The table below lists the Young's modulus and density of states near the Fermi level of 13 crystals of space group P4/mmm. All values were calculated with PBEsol in the unnamed plane-wave code.

| crystal | Young's modulus (GPa) | DOS within 0.2 eV of the Fermi level (states/eV per atom) |
|---|---|---|
| HgPbSeS | 61.94 | 0.234 |
| Nb3Co2Cu | 150.81 | 0.985 |
| Ta3Nb | 173.02 | 1.393 |
| TiAl5Ir | 173.06 | 0.441 |
| TiAl5AgMo | 192.65 | 0.530 |
| TaAl6W | 225.81 | 0.458 |
| Pt5Rh | 233.21 | 1.751 |
| BaNaTi2O6 | 248.70 | 0.506 |
| Ba2HfNbO6 | 250.90 | 0.231 |
| BaNaTa2O6 | 278.08 | 0.166 |
| Be2PtRu | 296.27 | 0.594 |
| TaWSi2Ge2 | 368.36 | 0.247 |
| ZrNbV2N4 | 391.26 | 0.737 |

The Young's modulus and the density of states near the Fermi level show no clear connection in these results. The crystal with the highest density of states near the Fermi level is Pt5Rh (1.751 states/eV per atom), and the one with the lowest density of states near the Fermi level is BaNaTa2O6 (0.166 states/eV per atom).